Calculated transverse speed of sound and longitudinal speed of sound of crystals that contain phosphorus

This table reports calculated transverse speed of sound and longitudinal speed of sound for 17 crystals that contain phosphorus. All values come from r2SCAN calculations performed in VASP 6.6.1.

| crystal | structure | transverse speed of sound (km/s) | longitudinal speed of sound (km/s) |
|---|---|---|---|
| In3SbAsP | Imm2 | 2.26 | 4.1 |
| Be2SiGeAs2P2 | P1 | 4.21 | 6.9 |
| Al3SbAsP | P3m1 | 3.43 | 6.0 |
| Y3AlP4 | Pm-3m | 3.78 | 6.4 |
| AlBPN | P3m1 | 6.52 | 10.8 |
| BP | wurtzite | 7.68 | 11.7 |
| AlB3P4 | Amm2 | 6.25 | 10.0 |
| FeP2 | Pnnm | 5.72 | 9.0 |
| AlGa2BP2N2 | Pm | 4.68 | 8.0 |
| Y3InP4 | Pm-3m | 3.41 | 5.9 |
| Ga3AsP2 | Imm2 | 3.44 | 5.9 |
| Al2GaSbP2 | P3m1 | 3.47 | 6.0 |
| YP | rock salt | 3.83 | 6.3 |
| Y3GaP4 | Pm-3m | 3.31 | 5.9 |
| In4As3P | Pmm2 | 2.39 | 4.4 |
| Al3AsPN | P3m1 | 3.80 | 7.1 |
| Ga3AsP2 | I-4m2 | 3.36 | 5.8 |

BP shows the highest longitudinal speed of sound in the set, 11.7 km/s, while the lowest longitudinal speed of sound, 4.1 km/s, is found for In3SbAsP. For most pairs of crystals in the table, the one with the higher transverse speed of sound also has the higher longitudinal speed of sound. One departure from the trend concerns Be2SiGeAs2P2 and Al3AsPN. With 4.21 km/s against 3.80 km/s, Be2SiGeAs2P2 has the higher transverse speed of sound, but its longitudinal speed of sound (6.9 km/s) is lower than that of Al3AsPN (7.1 km/s). Averaged over the 4 crystals that contain boron, the longitudinal speed of sound is 10.1 km/s. The remaining crystals average 6.1 km/s.